The following table covers 20 platinum-doped crystals. It shows their calculated substitution energy and change in volume per atom, obtained with PBEsol in VASP.

```
crystal	crystal structure	defect	substitution energy (eV)	change in volume (%)
ZrO2	P2_1/c	Pt-doped, cell of 24 atoms	9.9	-0.19
Al2O3	R-3c	Pt-doped, cell of 40 atoms	9.1	2.59
LiMgVO4	Cmcm	Pt-doped, cell of 28 atoms	5.9	3.29
TlBiSeS	R3m	Pt-doped, cell of 28 atoms	1.8	-2.30
Co3IrSi4	R3	Pt-doped, cell of 32 atoms	0.4	0.29
AuPd	R-3m	Pt-doped, +1% biaxial strain in the (0001) plane, cell of 32 atoms	0.2	0.05
NiSi2	fluorite	Pt-doped, cell of 24 atoms	0.2	2.91
CuRh2Se4	spinel	Pt-doped, cell of 28 atoms	0.1	0.79
PdTe2	Pa-3	Pt-doped, cell of 24 atoms	0.1	0.10
InAuTe2	R3m	Pt-doped, cell of 28 atoms	0.0	-0.92
Ti3Ir	Pm-3n	Pt-doped, cell of 32 atoms	-0.4	0.20
LaNi2Ge2	I4/mmm	Pt-doped, cell of 25 atoms	-0.5	1.31
Mg5Au	R32	Pt-doped, cell of 24 atoms	-0.5	-1.30
LiIr	WC type	Pt-doped, cell of 36 atoms	-0.7	0.09
Nb4NiSi	P4/mcc	Pt-doped, cell of 24 atoms	-0.7	1.74
Zr4Co7Si6	Im-3m	Pt-doped, cell of 34 atoms	-0.9	1.25
HfNi5	F-43m	Pt-doped, cell of 24 atoms	-1.1	1.14
Y2CoAgSb2	R3m	Pt-doped, cell of 24 atoms	-1.4	-0.39
AlCu	R-3m	Pt-doped, cell of 32 atoms	-1.6	0.46
Al2Cu	I4/mcm	Pt-doped, cell of 24 atoms	-1.7	1.44
```

The substitution energy and the change in volume per atom show no clear relation in this table. Pt-doped ZrO2 has the highest substitution energy in the table, 9.9 eV. At the other end, Pt-doped Al2Cu has the lowest substitution energy, −1.7 eV.